Fermi velocity and density of states near the Fermi level of crystals of three elements, calculated values

Using Elk with PBEsol, the Fermi velocity and density of states near the Fermi level were calculated for 13 crystals of three elements, and the results are collected below. The geometries were not optimised in these runs but taken from relaxations performed with r2SCAN.

```
crystal               mean Fermi velocity (×10⁵ m/s)  DOS within 0.2 eV of the Fermi level (states/eV per atom)
TaWC2 (Pmm2)                                    3.68                                                       0.62
AgAu2Sn (P-6m2)                                 7.56                                                       0.51
Ni2CuSn (Heusler)                               6.14                                                       0.55
Al2NiAg (Heusler)                              10.52                                                       0.24
MgScZn2 (Heusler)                               7.00                                                       0.37
AgAuSn (R3m)                                    9.11                                                       0.33
TaCuIr2 (P4/mmm)                                5.69                                                       0.18
ZrWN2 (R-3m)                                    6.14                                                       0.46
LiCd2Ge (F-43m)                                 8.96                                                       0.43
TiVGe2 (R-3m)                                   2.49                                                       0.78
ZnHgP (half-Heusler)                            6.91                                                       0.57
TiTaRu2 (Heusler)                               3.21                                                       0.98
GaAuTe2 (P-3m1)                                 7.26                                                       0.45
```

- Among the crystals listed, Al2NiAg has the highest Fermi velocity (10.52 ×10⁵ m/s) and TiVGe2 the lowest (2.49 ×10⁵ m/s).
- In general, the density of states near the Fermi level is lower where the Fermi velocity is higher, although the trend is not strict.
- The tendency does not hold for AgAu2Sn compared with TaCuIr2. Although the Fermi velocity of AgAu2Sn is higher, 7.56 ×10⁵ m/s as opposed to 5.69 ×10⁵ m/s, its density of states near the Fermi level of 0.51 states/eV per atom is higher than the 0.18 states/eV per atom of TaCuIr2.